### Crystals of two elements: transverse speed of sound and shear modulus

The table lists the transverse speed of sound and shear modulus of 14 crystals of two elements, calculated with r2SCAN+D4 in VASP.

| crystal | structure | transverse speed of sound (km/s) | shear modulus (GPa) |
|---|---|---|---|
| Cu2O | Pn-3m | 1.023 | 7 |
| MgTe | zinc blende | 1.893 | 14 |
| MgSe | zinc blende | 2.315 | 18 |
| CaTl | CsCl type | 1.665 | 20 |
| CaCd | CsCl type | 2.179 | 22 |
| In2Au | antifluorite | 1.507 | 23 |
| GaBi | zinc blende | 1.787 | 23 |
| LaSb | rock salt | 2.322 | 33 |
| BeTe | zinc blende | 2.920 | 43 |
| Al2Au | antifluorite | 2.433 | 46 |
| MgO | zinc blende | 4.276 | 52 |
| GaP | zinc blende | 3.747 | 59 |
| BeO | zinc blende | 7.393 | 167 |
| BN | zinc blende | 10.753 | 406 |

On the whole, the shear modulus and the transverse speed of sound rise together, with a higher shear modulus mostly matching a higher transverse speed of sound. The tendency does not hold for In2Au and MgSe. Although In2Au has a higher shear modulus, 23 GPa compared with 18 GPa, its transverse speed of sound of 1.507 km/s is lower than the 2.315 km/s of MgSe. The highest shear modulus in the table belongs to BN, at 406 GPa, and the lowest shear modulus to Cu2O, at 7 GPa.